## Calculated density, density of states near the Fermi level, formation energy and volume per atom of crystals of three elements

Calculations with LDA in VASP gave the density, density of states near the Fermi level, formation energy and volume per atom shown here for 14 crystals of three elements.

```
crystal       structure  density (g/cm³)  DOS within 0.2 eV of the Fermi level (states/eV per atom)  formation energy (eV/atom)  volume per atom (Å³)
Cu3Ag3Sn2          Pmm2             10.0                                                        0.3                        0.04                  15.6
InIrBi     half-Heusler             12.8                                                        0.4                       −0.06                  22.4
Zr2HfN3          I4/mmm              9.7                                                        0.3                       −2.20                  11.5
Ta3Al5W2         P4/mmm             11.2                                                        0.6                       −0.08                  15.6
InCuSn2          P4/mmm              8.1                                                        0.4                        0.22                  21.4
Cd4Te3Se           R-3m              7.5                                                        0.4                       −0.29                  25.1
Al4CuRu            R-3m              4.8                                                        0.4                       −0.27                  15.9
Ti2TaRu3         P4/mmm             11.3                                                        0.5                       −0.61                  14.3
TiMo3N4           P-6m2              8.5                                                        0.4                       −1.13                   9.6
ThCo2H2          P6/mmm             11.1                                                        0.7                       −0.40                  10.6
Al4Pt3Rh             R3             11.8                                                        0.4                       −1.04                  14.0
TiVSi4             Amm2              4.5                                                        0.5                       −0.52                  13.1
WMoN                R3m             13.9                                                        0.5                       −0.47                  11.7
Li2AgBi         Heusler              8.0                                                        0.3                       −0.38                  17.2
```

TiMo3N4 has the smallest volume per atom in the table, at 9.6 Å³. The largest volume per atom, 25.1 Å³, is found for Cd4Te3Se. The table shows a tendency for the volume per atom to be larger in crystals whose formation energy is higher. Against the trend, Cu3Ag3Sn2, although its formation energy (0.04 eV/atom) is higher than that of Cd4Te3Se (−0.29 eV/atom), has a volume per atom of 15.6 Å³, which is smaller than the 25.1 Å³ of Cd4Te3Se. For the 3 entries that contain nitrogen, the mean volume per atom is 10.9 Å³, compared with 16.8 Å³ for all other entries. LDA usually gives volumes slightly smaller than measured, and therefore densities slightly too high.